Band gap and mean nearest-neighbour distance in films with (100) faces that contain phosphorus

The table lists band gap and mean nearest-neighbour distance for 8 films with (100) faces that contain phosphorus. All values were calculated with PBEsol in VASP 6.6.1.

```
crystal          crystal structure    film  band gap (eV)  mean nearest-neighbour distance (Å)
KNi2Sb2P2(100)                Immm  12.6 Å          0.000                                2.414
NbP2(100)                     C2/m  11.6 Å          0.000                                2.404
CaNiAgP2(100)                I-4m2   6.1 Å          0.000                                2.440
Sb2PClO(100)                P4/nmm   5.8 Å          0.000                                2.412
NaZnP(100)                  P4/nmm   8.0 Å          0.692                                2.561
Al2Ga2InP5(100)               Imm2   7.8 Å          1.035                                2.357
Ga2InAs2P(100)                Imm2   4.1 Å          1.608                                2.377
AlGa2P3(100)                 I-4m2   3.9 Å          1.969                                2.285
```

In most cases, the band gap is smaller when the mean nearest-neighbour distance is larger. This is a tendency, not a law. Not every crystal fits. NaZnP(100) has a larger mean nearest-neighbour distance than NbP2(100) (2.561 Å against 2.404 Å), but a larger band gap (0.692 eV against 0.000 eV). The largest mean nearest-neighbour distance belongs to NaZnP(100) (2.561 Å). The smallest mean nearest-neighbour distance belongs to AlGa2P3(100) (2.285 Å).